### Change in volume per atom and distance to the site's neighbours of point defects in crystals that contain niobium from calculation

Using MACE with MACE-MPA-0, the change in volume per atom and distance to the site's neighbours were calculated for 13 point defects in crystals that contain niobium, and the table below presents them side by side.

| crystal | crystal structure | defect | change in volume (%) | mean distance to neighbours (Å) |
|---|---|---|---|---|
| Ba3Nb2O8 | R-3m | Sn-doped, cell of 26 atoms | 0.16 | 1.97 |
| K2TaNbO6 | Fm-3m | Ti-doped, cell of 40 atoms | -0.52 | 2.02 |
| LiNbO3 | R3c | Ta-doped, cell of 70 atoms | 0.27 | 2.03 |
| Nb2CN | P-6m2 | B-doped, cell of 48 atoms | 0.36 | 2.29 |
| TaNbC2 | R-3m | N-doped, cell of 28 atoms | -0.17 | 2.30 |
| Ta2NbN3 | P-6m2 | S-doped, cell of 24 atoms | 3.41 | 2.36 |
| NbN | WC type | 25% S | 11.20 | 2.38 |
| Nb4AsP3 | C2 | 16.7% O | 0.24 | 2.55 |
| NbCu3Se4 | P-42m | Ta-doped, −3% biaxial strain in the (001) plane, cell of 32 atoms | -0.03 | 2.66 |
| NbAl3 | I4/mmm | V-doped, cell of 36 atoms | -0.78 | 2.77 |
| TaNbAl6 | C2/m | Zn-doped, cell of 24 atoms | 0.02 | 2.78 |
| TiNbRu2 | P4/mmm | 25% Ag, +1% biaxial strain in the (001) plane | 0.10 | 2.79 |
| TaNb3Al12 | P2/m | Ge-doped, cell of 32 atoms | -0.14 | 2.80 |

Ge-doped TaNb3Al12 stands out with a distance to the site's neighbours of 2.80 Å, the largest in the table, while the distance to the site's neighbours of Sn-doped Ba3Nb2O8, at 1.97 Å, is the smallest. In this table, the distance to the site's neighbours and the change in volume per atom show no clear relation to each other. Grouping the table in two, the 3 crystals that contain oxygen reach a mean distance to the site's neighbours of 2.01 Å, and the other crystals one of 2.57 Å. Although S-doped Ta2NbN3 and NbN with 25% S hardly differ in distance to the site's neighbours (2.36 Å and 2.38 Å), they are clearly apart in change in volume per atom, the values being 3.41 % for S-doped Ta2NbN3 and 11.20 % for NbN with 25% S.